**Crystals that contain selenium: Young's modulus, effective electron mass and mean nearest-neighbour distance**

The following table gathers calculated Young's modulus, effective electron mass and mean nearest-neighbour distance for 10 crystals that contain selenium. The calculations were performed in the unnamed plane-wave code at the PBEsol level. The mean atomic mass is not a result of the calculations but follows directly from the chemical formula.

| crystal | mean atomic mass (u) | Young's modulus (GPa) | electron mass (mₑ) | mean nearest-neighbour distance (Å) |
|---|---|---|---|---|
| Zn5CdTe3Se3 (P31m) | 88 | 60.6 | 0.08 | 2.51 |
| MgZn3Se4 (P3m1) | 67 | 61.6 | 0.11 | 2.45 |
| CaMgGaAgSe4 (I-4) | 70 | 25.2 | 0.16 | 2.51 |
| Zn4CdTeSe4 (Imm2) | 82 | 63.0 | 0.08 | 2.49 |
| Ge3SnSe2S6 (P1) | 57 | 27.9 | 0.37 | 2.27 |
| MgZn3Te2Se2 (P3m1) | 79 | 53.8 | 0.09 | 2.53 |
| Ca3MgSe4 (Imm2) | 58 | 31.7 | 0.27 | 2.77 |
| Li2H6SeSO10 (P1) | 15 | 23.2 | 0.89 | 1.33 |
| GaCu2BSe4 (I-4) | 65 | 101.1 | 0.10 | 2.20 |
| Cd5Se2S3 (I-4m2) | 82 | 45.5 | 0.08 | 2.56 |

If one separates the 3 crystals that contain sulfur from the others, the mean effective electron mass is 0.45 mₑ in the first group and 0.13 mₑ in the second. On the whole, crystals with a higher mean atomic mass have a smaller effective electron mass, though the tendency is not without exceptions. Compare CaMgGaAgSe4 with GaCu2BSe4. With 70 u against 65 u, CaMgGaAgSe4 has a higher mean atomic mass, yet its effective electron mass of 0.16 mₑ is larger than the 0.10 mₑ of GaCu2BSe4.